Crystals of space group C2: minimum direct gaps

The table below lists the minimum direct gaps of 7 crystals of space group C2, calculated with HSEsol in the unnamed plane-wave code. The structures themselves were relaxed with PBEsol, not with the method used for the values. The formula alone determines the mean atomic mass, so that column is not a result of the calculations.

```
crystal    mean atomic mass (u)  minimum direct gap (eV)
LuYSi2O7                   39.3                    6.463
Si2CO6                     18.2                    8.305
LaYSi2O7                   36.0                    6.400
Si5Sn7                     80.9                    0.836
YScSi2O7                   27.5                    6.690
Zn5Se2S3                   58.1                    2.868
LuScSi2O7                  35.3                    6.627
```

Si2CO6 has the largest minimum direct gap, 8.305 eV, and Si5Sn7 the smallest, 0.836 eV. Compare the mean atomic mass and minimum direct gap columns: a higher mean atomic mass tends to go with a smaller minimum direct gap. One pair that goes against it is LuYSi2O7 (mean atomic mass 39.3 u, minimum direct gap 6.463 eV) and LaYSi2O7 (mean atomic mass 36.0 u, minimum direct gap 6.400 eV). LuYSi2O7 has the higher mean atomic mass, yet its minimum direct gap is larger.